11 crystals of two elements were calculated with PBE in GPAW 26.7.0. The table gives their density and net spin moment per atom.

```
crystal    structure  density (g/cm³)  net moment per atom (μB)
TiCo2    cubic Laves              7.4                      0.34
CoCu          P4/mmm              8.8                      0.87
MnP        NiAs type              5.5                      0.96
MnS2           Fd-3m              3.5                      0.98
Mn3Si     Cu3Au type              6.9                      1.24
Fe3Pd5          Pmm2             10.1                      1.31
Fe3W           Fm-3m             11.6                      1.42
FeSe       rock salt              6.5                      1.63
Mn2As         P4/nmm              7.4                      1.66
Fe2Ni         I4/mmm              8.2                      1.90
FeCo       CsCl type              8.2                      2.27
```

Of all entries, Fe3W reaches the highest density (11.6 g/cm³), while MnS2 has the lowest (3.5 g/cm³). Net spin moment per atom and density look unrelated across these entries. 4 entries contain manganese. Their density averages 5.8 g/cm³, compared with 8.7 g/cm³ for the others.